**Crystals that contain cadmium: minimum direct gaps**

Here we compare 14 crystals that contain cadmium. We calculate their minimum direct gaps with rSCAN, using Quantum ESPRESSO. r2SCAN supplies the relaxed structures on which these calculations rest. The formula fixes the mean atomic mass, so no calculation enters it.

| crystal | mean atomic mass (u) | minimum direct gap (eV) |
|---|---|---|
| Zn2CdO3 (Cm) | 48.53 | 0.65 |
| Zn3CdO4 (Amm2) | 46.57 | 0.74 |
| MgZnCdO3 (Cm) | 41.68 | 1.20 |
| Mg2ZnCdO4 (P3m1) | 36.30 | 1.21 |
| CdS (zinc blende) | 72.23 | 1.35 |
| CdS (wurtzite) | 72.23 | 1.44 |
| Li4CdP2 (R-3m) | 28.87 | 1.64 |
| CsCdCl3 (cubic perovskite) | 70.33 | 2.74 |
| CdTiO3 (Pna2_1) | 41.65 | 2.83 |
| CdTiO3 (Pmc2_1) | 41.65 | 2.85 |
| V2Cd2O7 (C2/m) | 39.88 | 3.09 |
| RbCdBr3 (P6_3mc) | 87.52 | 3.20 |
| RbKCd2F6 (Fm-3m) | 46.34 | 3.77 |
| RbCdCl3 (P6_3mc) | 60.85 | 4.01 |

We see no clear link between the minimum direct gap and the mean atomic mass here. The 3 crystals that contain rubidium have a mean minimum direct gap of 3.66 eV, while the others average 1.79 eV. RbCdCl3 has the largest minimum direct gap in the table, 4.01 eV, and Zn2CdO3 has the smallest minimum direct gap, 0.65 eV.